**Worked example: bulk modulus and maximum zone-centre phonon frequency without LO shift of crystals that contain oxygen**

A table of 6 crystals that contain oxygen is given below, with the bulk modulus and maximum zone-centre phonon frequency without LO shift of each. These quantities were computed with PBE+U, and VASP 6.6.1 was used for the calculations.

| crystal | structure | bulk modulus (GPa) | max. phonon at Γ, no LO shift (cm⁻¹) |
|---|---|---|---|
| ScAlIn2O4 | P-3m1 | 125 | 604 |
| BaTiSO2 | P4/mmm | 111 | 361 |
| CsLiCrO4 | F-43m | 35 | 899 |
| GeCO4 | F-43m | 150 | 1225 |
| Ce3ZrO8 | P4/mmm | 194 | 600 |
| HfSnO3 | cubic perovskite | 167 | 562 |

The lowest maximum zone-centre phonon frequency without LO shift in this set, 361 cm⁻¹, belongs to BaTiSO2, and the highest maximum zone-centre phonon frequency without LO shift, 1225 cm⁻¹, belongs to GeCO4. In this table, bulk modulus and maximum zone-centre phonon frequency without LO shift are not related in any clear way.